This entry gives the calculated formation energy and band gap for 12 crystals of 5 elements, obtained with rVV10 in VASP 6.6.1. The mean atomic mass does not come from the calculations. It follows from the formula.

| crystal | formation energy (eV/atom) | mean atomic mass (u) | band gap (eV) |
|---|---|---|---|
| Na2C2SN2O (Pm) | -0.731 | 18.26 | 3.5 |
| ScAlGaInO6 (R3) | -2.633 | 35.25 | 2.7 |
| PH2C8SF3 (P-1) | -0.354 | 14.54 | 1.3 |
| PTeH2C8F3 (P-1) | -0.267 | 20.91 | 1.0 |
| Ge4Sn2Pb2SeS7 (Cm) | -0.500 | 77.86 | 1.0 |
| Ge6Sn2TeSe6S (Cm) | -0.287 | 81.67 | 0.7 |
| GeSn2Pb5Te2Se6 (Cm) | -0.417 | 129.69 | 0.7 |
| GeSnBi2Sb2S8 (R3m) | -0.446 | 79.24 | 0.6 |
| Sn3Pb3Te3SeS2 (Cm) | -0.459 | 125.30 | 0.3 |
| GaGe2SbTe4Se (P3m1) | -0.141 | 102.90 | 0.0 |
| Ta2W2Te4SeS3 (P3m1) | -0.415 | 117.93 | 0.0 |
| Cu2Ge2TeSe2S (Pm) | -0.131 | 73.74 | 0.0 |

Crystals with a higher mean atomic mass tend to have a smaller band gap, though not in every case. Against the trend, the band gap of GeSn2Pb5Te2Se6 is larger than that of Cu2Ge2TeSe2S, 0.7 eV against 0.0 eV, although its mean atomic mass is higher, 129.69 u against 73.74 u. Averaged over the 7 crystals that contain selenium, the band gap is 0.4 eV. The remaining crystals average 1.8 eV.